The table lists the Drude plasma energy and formation energy of 6 crystals that contain zinc, calculated with r2SCAN in VASP.

```
crystal  structure  Drude plasma energy (eV)  formation energy (eV/atom)
Zn2CuAg     P4/mmm                       9.1                      -0.064
Ba3ZnO       Pm-3m                       3.5                      -1.149
LaZn     CsCl type                       4.7                      -0.335
Ca3ZnO       Pm-3m                       4.0                      -1.342
Sc2ZnGa     P4/mmm                       4.0                      -0.563
Zn2CdCu     P4/mmm                       8.3                       0.015
```

The Drude plasma energy of Zn2CuAg, 9.1 eV, is the highest value in the table, and that of Ba3ZnO, 3.5 eV, is the lowest. As a tendency, the Drude plasma energy increases with the formation energy, so crystals with a higher formation energy mostly show a higher Drude plasma energy. An exception is Ba3ZnO, whose formation energy of -1.149 eV/atom is higher than that of Ca3ZnO (-1.342 eV/atom), while its Drude plasma energy, 3.5 eV, is lower than that of Ca3ZnO, 4.0 eV.